## Calculated defect formation energy, maximum shift of a host atom, outward shift of the neighbours and gap between filled and empty levels of sulfur vacancies in crystals that contain sulfur

The defect formation energy, maximum shift of a host atom, outward shift of the neighbours and gap between filled and empty levels of 6 sulfur vacancies in crystals that contain sulfur were calculated with PBE in VASP 6.6.1, and the results are collected in the following table.

```json
[
  {"crystal": "Hf2P2S", "crystal structure": "P-3m1", "defect": "S vacancy, cell of 29 atoms", "defect formation energy (eV)": 3.0, "max. shift of a host atom (Å)": 0.27, "mean outward shift of neighbours (Å)": 0.2, "gap between filled and empty levels (eV)": 0.00},
  {"crystal": "CaS", "crystal structure": "I4/mmm", "defect": "S vacancy, −1.5% biaxial strain in the (001) plane, cell of 31 atoms", "defect formation energy (eV)": 0.4, "max. shift of a host atom (Å)": 0.03, "mean outward shift of neighbours (Å)": 0.0, "gap between filled and empty levels (eV)": 0.25},
  {"crystal": "MgPb2Se2S", "crystal structure": "P-3m1", "defect": "S vacancy, cell of 23 atoms", "defect formation energy (eV)": 2.0, "max. shift of a host atom (Å)": 0.08, "mean outward shift of neighbours (Å)": -0.1, "gap between filled and empty levels (eV)": 0.61},
  {"crystal": "MgSn2Se2S", "crystal structure": "P-3m1", "defect": "S vacancy, cell of 23 atoms", "defect formation energy (eV)": 1.9, "max. shift of a host atom (Å)": 0.09, "mean outward shift of neighbours (Å)": -0.1, "gap between filled and empty levels (eV)": 0.42},
  {"crystal": "ZnS", "crystal structure": "R3m", "defect": "S vacancy (site 1 of 3), cell of 23 atoms", "defect formation energy (eV)": 3.6, "max. shift of a host atom (Å)": 0.70, "mean outward shift of neighbours (Å)": -0.1, "gap between filled and empty levels (eV)": 1.68},
  {"crystal": "Zn4CdSeS4", "crystal structure": "R3m", "defect": "S vacancy (site 1 of 4), cell of 29 atoms", "defect formation energy (eV)": 3.5, "max. shift of a host atom (Å)": 0.62, "mean outward shift of neighbours (Å)": -0.2, "gap between filled and empty levels (eV)": 0.95}
]
```

As a rule, though not without exceptions, a larger gap between filled and empty levels goes together with a smaller outward shift of the neighbours in this table. The S vacancy in ZnS and the S vacancy in Zn4CdSeS4 go against this tendency. The S vacancy in ZnS has the larger gap between filled and empty levels (1.68 eV against 0.95 eV), yet its outward shift of the neighbours is larger: -0.1 Å against -0.2 Å. The outward shift of the neighbours ranges from -0.2 Å for the S vacancy in Zn4CdSeS4 up to 0.2 Å for the S vacancy in Hf2P2S. If we split the table, the 3 crystals that contain selenium come to a mean outward shift of the neighbours of -0.1 Å, and the remaining ones to 0.0 Å. In what follows the defects are neutral, and the energies assume that atoms are exchanged with the pure elements.